Below are 10 films that contain oxygen with their electron affinity, band gap and ionisation energy. Every value comes from an SCAN calculation in VASP. The structures used here come from an earlier relaxation with r2SCAN.

```
crystal         crystal structure    film  electron affinity (eV)  band gap (eV)  ionisation energy (eV)
Si2N2O(110)                Cmc2_1  18.9 Å                    2.67           4.27                   6.947
GeO2(0001)                 P3_221  11.4 Å                    4.62           4.10                   8.724
NaReO4(101)                I4_1/a   9.8 Å                    3.36           4.09                   7.452
MgGeO2(001)                  Pnma   5.0 Å                    2.93           3.30                   6.229
BaTeO3(001)                P2_1/m  13.5 Å                    2.32           3.01                   5.331
BaO(001)                rock salt  11.0 Å                    0.72           2.47                   3.187
TaNbO5(010)                P2_1/m   9.6 Å                    4.06           2.42                   6.477
NaLaO2(11-20)                R-3m   5.4 Å                    1.25           2.25                   3.491
ZrHfTi2O8(010)               Imm2  10.1 Å                    5.34           2.10                   7.443
Ag2SO4(010)                  Fddd  14.2 Å                    4.81           1.59                   6.394
```

The largest electron affinity belongs to ZrHfTi2O8(010) (5.34 eV), the smallest electron affinity to BaO(001) (0.72 eV). Crystals with a higher ionisation energy mostly have a larger electron affinity as well. NaReO4(101) and Ag2SO4(010) go against the tendency. With 7.452 eV against 6.394 eV, the ionisation energy of NaReO4(101) is higher, while its electron affinity, 3.36 eV, is smaller than that of Ag2SO4(010), 4.81 eV. With almost equal ionisation energies (7.452 eV and 7.443 eV), NaReO4(101) and ZrHfTi2O8(010) still differ clearly in electron affinity, at 3.36 eV and 5.34 eV.